Zirconium-doped crystals: density of states near the Fermi level and substitution energy

This entry gives density of states near the Fermi level and substitution energy for 15 zirconium-doped crystals. The values come from PBEsol calculations in the unnamed plane-wave code.

```
crystal,crystal structure,defect,DOS within 0.4 eV of the Fermi level (states/eV per atom),substitution energy (eV)
Pd,fcc,"Zr-doped, cell of 27 atoms",1.43,-4.1
Ti,P6/mmm,"Zr-doped, cell of 36 atoms",1.17,0.3
TiAl,P4/mmm,"Zr-doped, cell of 32 atoms",0.89,0.0
Ti2In5,P4/mbm,"Zr-doped, cell of 28 atoms",0.66,-0.3
TiAg,P4/nmm,"Zr-doped, cell of 32 atoms",0.58,0.2
Cu3BiSe4,I-42m,"Zr-doped, cell of 32 atoms",0.56,-2.3
ScAl2,cubic Laves,"Zr-doped, cell of 24 atoms",0.52,-0.2
WN,WC type,"Zr-doped, cell of 36 atoms",0.49,-3.4
Ti2WMoSi4,Pmm2,"Zr-doped, cell of 32 atoms",0.45,0.5
HfW2,cubic Laves,"Zr-doped, cell of 24 atoms",0.45,0.1
LaBi2,Cmce,"Zr-doped, cell of 24 atoms",0.41,1.7
HfN,rock salt,"Zr-doped, cell of 54 atoms",0.28,-0.2
NbN,WC type,"Zr-doped, cell of 36 atoms",0.23,-0.3
TaAl3,I4/mmm,"Zr-doped, cell of 36 atoms",0.21,-0.6
TaNbAl6,Cmmm,"Zr-doped, −0.75% biaxial strain in the (010) plane, cell of 32 atoms",0.19,-0.1
```

Zr-doped Pd has the highest density of states near the Fermi level in the table, 1.43 states/eV per atom. Zr-doped TaNbAl6 has the lowest density of states near the Fermi level, 0.19 states/eV per atom. Substitution energy says little about density of states near the Fermi level in this set. No clear pattern shows. The energies listed assume neutral defects and the pure elements as the source and sink of atoms.